## Computed formation energy and band gap of selected crystals that contain oxygen

Using PBE as implemented in Quantum ESPRESSO, the formation energy and band gap of 10 crystals that contain oxygen were calculated. The results are shown below.

| crystal | structure | formation energy (eV/atom) | band gap (eV) |
|---|---|---|---|
| GaInP6O18 | P1 | −2.0593 | 4.58 |
| LuScGe2O7 | C2 | −2.5650 | 4.01 |
| SrLuGaO4 | I4mm | −2.6225 | 3.53 |
| KLaHf2O6 | P4/mmm | −3.2380 | 3.45 |
| Ba2SnO4 | Pbam | −2.2045 | 1.97 |
| SrLi2Nb2O7 | I4/mmm | −2.6943 | 1.61 |
| MgSnO3 | I4/mcm | −1.6675 | 1.42 |
| AlGaO3 | I4/mcm | −1.9676 | 0.55 |
| TiTa2NbO8 | C2/m | −2.6874 | 0.00 |
| ZrHf2NbO8 | P-4m2 | −3.1532 | 0.00 |

The formation energy does not follow the band gap in any clear way here. The formation energy is highest for MgSnO3 and lowest for KLaHf2O6, with values of −1.6675 eV/atom and −3.2380 eV/atom. The band gaps given by PBE are as a rule smaller than measured band gaps.